## Substitution energy and change in volume per atom in a set of silicon-doped crystals

The table below gives the substitution energy and change in volume per atom of 17 silicon-doped crystals, calculated with PBEsol in VASP 6.6.1.

```
crystal     crystal structure                      defect  substitution energy (eV)  change in volume (%)
Sc3Al2N5                 C2/m  Si-doped, cell of 30 atoms                       7.4                  6.05
LiBO2                   I-42d  Si-doped, cell of 32 atoms                       4.2                  6.43
AlGaInP3                 Imm2  Si-doped, cell of 30 atoms                       2.1                  0.65
Al6SbAsP4                  Cm  Si-doped, cell of 36 atoms                       2.0                  0.45
Al5SbAs4                  R3m  Si-doped, cell of 40 atoms                       1.6                 -0.34
ScAlN2                   R-3m  Si-doped, cell of 28 atoms                       1.5                 -1.31
AlGa2Sb2As               Imm2  Si-doped, cell of 30 atoms                       1.5                  0.22
Ga2InAs3                 Imm2  Si-doped, cell of 30 atoms                       1.3                 -0.41
Al3Ga2P5                 Imm2  Si-doped, cell of 30 atoms                       1.2                 -1.06
MgIn2S4              I4_1/amd  Si-doped, cell of 28 atoms                       1.1                 -2.37
In2Au            antifluorite  Si-doped, cell of 24 atoms                       0.8                 -1.36
AuSb2                    Pa-3  Si-doped, cell of 24 atoms                       0.4                 -2.06
Na3AsSe3                P2_13  Si-doped, cell of 28 atoms                       0.1                  0.25
BaAl4                  I4/mmm  Si-doped, cell of 25 atoms                      -0.1                 -0.85
Ga5InN6                  P3m1  Si-doped, cell of 36 atoms                      -0.3                 -0.33
GaPbBO4                  Pnma  Si-doped, cell of 28 atoms                      -0.9                 -5.24
LiIO3                    P6_3  Si-doped, cell of 30 atoms                      -3.6                 -2.73
```

On balance, a higher substitution energy goes with a larger change in volume per atom in this set. One departure from the trend involves Si-doped ScAlN2 and Si-doped Na3AsSe3. The substitution energy is 1.5 eV for Si-doped ScAlN2 and 0.1 eV for Si-doped Na3AsSe3, whereas the change in volume per atom is -1.31 % and 0.25 % respectively, so the change in volume per atom of Si-doped ScAlN2 is smaller despite its higher substitution energy. Si-doped MgIn2S4 and Si-doped Ga5InN6 also run against the tendency, in that the higher substitution energy belongs to Si-doped MgIn2S4 (1.1 eV, against -0.3 eV for Si-doped Ga5InN6), while the change in volume per atom of Si-doped MgIn2S4, -2.37 %, is smaller than the -0.33 % found for Si-doped Ga5InN6. A mean substitution energy of 2.9 eV is found for the 3 crystals that contain nitrogen, and one of 0.8 eV for those that do not. Of the crystals listed, Si-doped Sc3Al2N5 has the highest substitution energy, at 7.4 eV, and Si-doped LiIO3 the lowest substitution energy, at -3.6 eV.

Defect energies are given for neutral defects, with atoms exchanged with the pure elements.